Fermi velocity, density and lattice parameter a of crystals of space group P4/mmm that contain gallium

The table we put together listed the Fermi velocity, density and lattice parameter a of 7 crystals of space group P4/mmm that contain gallium, all calculated with rev-vdW-DF2 in VASP 6.6.1.

```
crystal  mean Fermi velocity (×10⁵ m/s)  density (g/cm³)  a (Å)
Ti2GaMo                           3.560              6.9  3.242
GaAgO2                            1.582              6.7  3.799
Ga2PN                             5.295              5.6  3.379
CsGaO2                            3.039              5.4  3.851
Sc2ZnGa                           3.349              5.1  4.704
Sc2AlGa                           3.835              4.1  4.744
KGaO2                             3.000              3.9  3.848
```

Looking down the lattice parameter a column, Sc2AlGa came out on top with 4.744 Å, while Ti2GaMo was at the other end with 3.242 Å. As a tendency rather than a strict rule, the crystals with the higher densities had the smaller lattice parameters a. One exception was Sc2ZnGa against KGaO2. Sc2ZnGa had the higher density (5.1 g/cm³ against 3.9 g/cm³), yet its lattice parameter a was larger, 4.704 Å against 3.848 Å.